Here we look at 15 single layers that contain sulfur. For each one, the minimum direct gap and mean nearest-neighbour distance were computed with r2SCAN+rVV10, using the unnamed code, and the results are collected in the table.

```
crystal	minimum direct gap (eV)	mean nearest-neighbour distance (Å)
ZrSeS	0.997	2.6066
Bi2As2Te2SeS3	1.042	2.6284
GeSb2Te2S2	1.078	2.7811
Sb4Te4SeS	1.101	2.7933
ZrTiSnS6	1.198	2.4718
Mo2Te3S	1.238	2.5616
Bi4Sb2Te8S	1.258	3.0195
MoTeS	1.516	2.5207
MoSeS	1.650	2.4412
Pb2SeS	1.817	2.7229
GaIn5S6	2.388	2.4673
HfS2	2.397	2.5429
Li3ScGa2S6	2.939	2.3404
HgSO4	2.966	1.5860
Li3AlGa2S6	3.238	2.3202
```

As a rough rule, crystals with a larger mean nearest-neighbour distance tend to have a smaller minimum direct gap. Not every pair follows this rule. Bi4Sb2Te8S has a larger mean nearest-neighbour distance than ZrSeS (3.0195 Å against 2.6066 Å), yet its minimum direct gap is larger: 1.258 eV against 0.997 eV. The 3 crystals that contain gallium have a mean minimum direct gap of 2.855 eV. For the others the mean is 1.522 eV.